Table of formation energy, density and mean nearest-neighbour distance for crystals that contain aluminium

The table lists formation energy, density and mean nearest-neighbour distance for 10 crystals that contain aluminium, calculated with mBEEF in VASP. Mean atomic masses are listed for reference. They follow from the formula alone.

```
crystal	structure	formation energy (eV/atom)	mean atomic mass (u)	density (g/cm³)	mean nearest-neighbour distance (Å)
MgHfAl2O6	R3	-3.3561	35.3	6.077	1.8986
MnAlCdAgO4	I-4	-1.8403	45.8	5.496	1.9377
Al2In4PN5	P3m1	-0.2789	51.2	5.600	2.0874
Al2GaAsP2	Imm2	-0.6393	43.4	3.395	2.3880
AlSe	Pnnm	-0.7643	53.0	3.268	2.4237
Al2Ru3Mo3	R32	-0.2432	80.6	9.390	2.4807
Ta2Al3Cu	R-3m	-0.3821	84.4	9.614	2.5852
Al5Cu	Pmmm	-0.0541	33.1	3.652	2.7072
Al5Mo	P6_322	-0.2760	38.5	4.257	2.7302
Al5Ag	Pmmm	-0.0286	40.5	4.175	2.8184
```

- Al5Ag tops the table in formation energy with -0.0286 eV/atom, while MgHfAl2O6 comes last with -3.3561 eV/atom.
- In most pairs, the crystal with the higher formation energy also has the larger mean nearest-neighbour distance.
- Al2In4PN5 and AlSe go against this. The formation energy is -0.2789 eV/atom for Al2In4PN5 and -0.7643 eV/atom for AlSe, while the mean nearest-neighbour distance is 2.0874 Å for Al2In4PN5 and 2.4237 Å for AlSe, so Al2In4PN5 has the smaller mean nearest-neighbour distance despite its higher formation energy.
- Al2In4PN5 and Al5Mo have nearly the same formation energy (-0.2789 eV/atom and -0.2760 eV/atom) but clearly different mean nearest-neighbour distances: 2.0874 Å and 2.7302 Å.

Whether all of these crystals can be made is not something these calculations tell us, and some are known only on paper.